## Results for crystals with the wurtzite structure: mean nearest-neighbour distance, lattice parameter c, minimum direct gap and density

This section reports mean nearest-neighbour distance, lattice parameter c, minimum direct gap and density of 11 crystals with the wurtzite structure, computed with PBEsol in VASP.

<table>
<tr><th>crystal</th><th>mean nearest-neighbour distance (Å)</th><th>c (Å)</th><th>minimum direct gap (eV)</th><th>density (g/cm³)</th></tr>
<tr><td>LiF</td><td>1.86</td><td>4.801</td><td>7.589</td><td>2.159</td></tr>
<tr><td>SiC</td><td>1.88</td><td>5.050</td><td>3.848</td><td>3.214</td></tr>
<tr><td>AgH</td><td>1.92</td><td>5.052</td><td>1.974</td><td>8.333</td></tr>
<tr><td>ZnO</td><td>1.97</td><td>5.225</td><td>0.681</td><td>5.698</td></tr>
<tr><td>GeSe</td><td>2.61</td><td>5.695</td><td>0.854</td><td>4.612</td></tr>
<tr><td>SnS</td><td>2.75</td><td>5.819</td><td>0.646</td><td>4.238</td></tr>
<tr><td>BSb</td><td>2.26</td><td>6.081</td><td>1.296</td><td>6.160</td></tr>
<tr><td>ZnS</td><td>2.32</td><td>6.212</td><td>2.154</td><td>4.203</td></tr>
<tr><td>ZnSe</td><td>2.44</td><td>6.539</td><td>1.275</td><td>5.345</td></tr>
<tr><td>AgBr</td><td>2.65</td><td>7.032</td><td>0.909</td><td>5.397</td></tr>
<tr><td>LiI</td><td>2.74</td><td>7.266</td><td>4.317</td><td>3.495</td></tr>
</table>

In this table the lattice parameter c is largest for LiI and smallest for LiF, with values of 7.266 Å and 4.801 Å. There is a tendency for the lattice parameter c to be larger in crystals whose mean nearest-neighbour distance is larger, with some exceptions.

The tendency does not hold for SnS compared with ZnSe. With a larger mean nearest-neighbour distance (2.75 Å, against 2.44 Å for ZnSe), SnS has a smaller lattice parameter c, 5.819 Å against 6.539 Å. Along ZnO 5.225 Å, ZnS 6.212 Å, ZnSe 6.539 Å, the lattice parameter c grows from one member to the next.